# Computed density and elastic constant C44 for crystals that contain hafnium

For this table we took 10 crystals that contain hafnium and ran PBE calculations in VASP 6.6.1 to get their density and elastic constant C44. The mean atomic mass column came from the formulas, not from the calculations.

| crystal | structure | mean atomic mass (u) | density (g/cm³) | C44 (GPa) |
|---|---|---|---|---|
| Hf4CN3 | Pm-3m | 96 | 13.430 | 145.1 |
| Hf2CN | P4/mmm | 96 | 13.146 | 178.3 |
| HfC | zinc blende | 95 | 9.880 | 58.8 |
| HfP | rock salt | 105 | 9.711 | 47.2 |
| HfSiN2 | P4/mmm | 59 | 8.690 | 23.7 |
| ZrHfGe2 | P4/mmm | 104 | 8.485 | 24.2 |
| Hf2P2S | P-3m1 | 90 | 7.795 | 40.0 |
| HfSiC2 | P6_3mc | 58 | 7.202 | 9.4 |
| Sr2HfTiO6 | P4mm | 50 | 6.191 | 77.8 |
| Cs2HfI6 | Fm-3m | 134 | 4.633 | 4.5 |

For elastic constant C44, the range ran from 4.5 GPa for Cs2HfI6 up to 178.3 GPa for Hf2CN. As a tendency rather than a strict rule, the crystals with the higher elastic constants C44 also had the higher densities. An exception we marked was Sr2HfTiO6. Its elastic constant C44 of 77.8 GPa was higher than the 23.7 GPa of HfSiN2, but its density of 6.191 g/cm³ came out lower than the 8.690 g/cm³ of HfSiN2. Averaged over the 3 crystals that contain nitrogen, the elastic constant C44 came to 115.7 GPa, and over the rest to 37.4 GPa.